12 gallium-doped crystals are listed below with their substitution energy and change in volume per atom. All values were calculated with LDA in CP2K.

| crystal | crystal structure | defect | substitution energy (eV) | change in volume (%) |
|---|---|---|---|---|
| Ge4SnC | P3m1 | Ga-doped, cell of 24 atoms | -0.794 | -2.56 |
| ZnInAsSe | R3m | Ga-doped, cell of 28 atoms | 0.905 | 1.34 |
| GeSb2Te2Se2 | R3m | Ga-doped, cell of 28 atoms | -0.165 | -0.52 |
| TiSnSe4 | P2/m | Ga-doped, cell of 24 atoms | 0.082 | -1.87 |
| CdSnP2 | I-42d | Ga-doped, cell of 32 atoms | 0.146 | -0.59 |
| Si3Sn | P3m1 | Ga-doped, cell of 36 atoms | -0.293 | -1.36 |
| Al5InN6 | Cm | Ga-doped, cell of 24 atoms | 1.837 | 0.77 |
| Si3Ge | Pmma | Ga-doped, cell of 32 atoms | 0.623 | 0.46 |
| SiGe5 | C2/m | Ga-doped, cell of 24 atoms | 0.243 | 0.17 |
| GeSn | zinc blende | Ga-doped, cell of 32 atoms | -0.029 | -1.41 |
| TiO2 | P4_2/mnm | Ga-doped, +1.2% biaxial strain in the (001) plane, cell of 24 atoms | 5.768 | 0.20 |
| GeBiSbTe4 | R3m | Ga-doped, cell of 28 atoms | -0.218 | -0.52 |

Of all entries, Ga-doped ZnInAsSe shows the largest change in volume per atom (1.34 %) and Ga-doped Ge4SnC the smallest change in volume per atom (-2.56 %). In most cases, the change in volume per atom is larger where the substitution energy is higher. One case against the trend: for Ga-doped TiSnSe4 the substitution energy is 0.082 eV and the change in volume per atom is -1.87 %, for Ga-doped GeBiSbTe4 the substitution energy is -0.218 eV and the change in volume per atom is -0.52 %. The higher substitution energy here comes with the smaller change in volume per atom. Likewise, Ga-doped TiO2 has a higher substitution energy than Ga-doped ZnInAsSe (5.768 eV, 0.905 eV), and still its change in volume per atom of 0.20 % is smaller than the 1.34 % found for Ga-doped ZnInAsSe. The mean change in volume per atom is -1.56 % among the 5 crystals that contain tin and 0.27 % among the others. Conventions: neutral defects, energies relative to the pure elements for exchanged atoms.